Calculated lattice parameter a and density of crystals of space group Pa-3 that contain selenium

For 9 crystals of space group Pa-3 that contain selenium we tabulate the lattice parameter a and density. These are computed results, obtained with PBE+D3(BJ) using VASP 6.6.1. Unlike the other columns, the mean atomic mass is fixed by the formula and was not computed.

```
crystal  a (Å)  mean atomic mass (u)  density (g/cm³)
RuSe2    5.939                 86.34              8.2
RhSe2    6.014                 86.95              8.0
SiSe2    6.119                 62.01              5.4
VSe2     6.147                 69.63              6.0
ZnSe2    6.266                 74.44              6.0
HfSe2    6.536                112.14              8.0
ZrSe2    6.582                 83.06              5.8
SnSe2    6.692                 92.22              6.1
BiSe2    7.001                122.31              7.1
```

As a general trend, a crystal with a higher mean atomic mass tends to have a higher density too. One case running against this is BiSe2, whose mean atomic mass (122.31 u) exceeds that of RuSe2 (86.34 u) while its density (7.1 g/cm³) is lower than that of RuSe2 (8.2 g/cm³). It may seem odd that BiSe2, with the heavier atoms, is less dense than RuSe2. The explanation is simply that its atoms take up more room (28.60 Å³ against 17.45 Å³), and density is mean atomic mass over volume per atom. The highest density in the table belongs to RuSe2, at 8.2 g/cm³, and the lowest to SiSe2, at 5.4 g/cm³.